For 11 films with (0001) faces, the band gap and ionisation energy were calculated with PBE using Quantum ESPRESSO. The results are given below.

```
crystal          crystal structure                     film  band gap (eV)  ionisation energy (eV)
Ge5S4O6(0001)                    –   10 Å, S at the surface           1.14                     5.5
MgSiO3(0001)                   R-3                   13.7 Å           3.99                     5.1
K2O(0001)                      P-3                   18.1 Å           0.58                     1.8
Si(0001)                  P6_3/mmc         15.9 Å, H-capped           0.67                     4.5
AlGaO3(0001)                   R-3                    8.9 Å           3.48                     6.5
SiSn(0001)                   P-6m2          7.0 Å, H-capped           0.41                     4.6
MgCdSn2O6(0001)                  –  10 Å, Cd at the surface           2.10                     5.8
Ge(0001)                  P6_3/mmc          6.7 Å, H-capped           0.60                     4.6
MgO(0001)                        –  11 Å, Mg at the surface           3.32                     5.5
Li3Bi(0001)               P6_3/mmc                    8.5 Å           0.93                     3.1
Cu3AgO2(0001)                 R-3m                   12.3 Å           0.85                     5.3
```

The band gap ranges from 0.41 eV for SiSn(0001) to 3.99 eV for MgSiO3(0001). Where the ionisation energy is higher, the band gap is usually larger as well. The tendency does not hold for MgCdSn2O6(0001) and MgSiO3(0001). The ionisation energy of MgCdSn2O6(0001) is higher, 5.8 eV against 5.1 eV, but its band gap, 2.10 eV, is smaller than that of MgSiO3(0001), 3.99 eV. The 3 crystals that contain magnesium have a mean band gap of 3.14 eV, the others one of 1.08 eV.